Surface energy, electron affinity and minimum direct gap of films that contain titanium

This table lists the surface energy, electron affinity and minimum direct gap of 10 films that contain titanium, which I calculated with PBEsol in VASP 6.6.1.

```
crystal           crystal structure    film  surface energy (J/m²)  electron affinity (eV)  minimum direct gap (eV)
TiSiC2(11-20)                  P3m1   9.7 Å                  2.042                    3.36                     0.96
Ti2O3(10-11)                   R-3c   4.2 Å                  1.539                    3.41                     0.28
TiRuTe(110)            half-Heusler  10.7 Å                  1.516                    3.84                     0.26
MgTiIn2N4(11-20)              P-6m2   3.5 Å                  1.448                    3.54                     0.68
HfTiO4(010)                P2_12_12  10.2 Å                  1.289                    3.90                     2.90
Sc2TiSiO7(010)                   Cm   8.7 Å                  1.268                    2.54                     3.89
Ti2N2O(110)                  Cmc2_1   5.1 Å                  1.208                    2.58                     2.32
TiSnO4(010)                    Cmmm   6.7 Å                  0.667                    5.21                     2.34
TiZnO3(0001)                    R-3   9.2 Å                  0.628                    3.33                     3.22
Li2TiF6(001)               P4_2/mnm   4.5 Å                  0.279                    3.66                     4.86
```

The electron affinity and the minimum direct gap do not follow each other in any clear way here. Of all the crystals here, TiSnO4(010) has the largest electron affinity (5.21 eV) and Sc2TiSiO7(010) the smallest electron affinity (2.54 eV). Although TiRuTe(110) (3.84 eV) and HfTiO4(010) (3.90 eV) are close in electron affinity, their minimum direct gap differs clearly, with 0.26 eV for TiRuTe(110) against 2.90 eV for HfTiO4(010).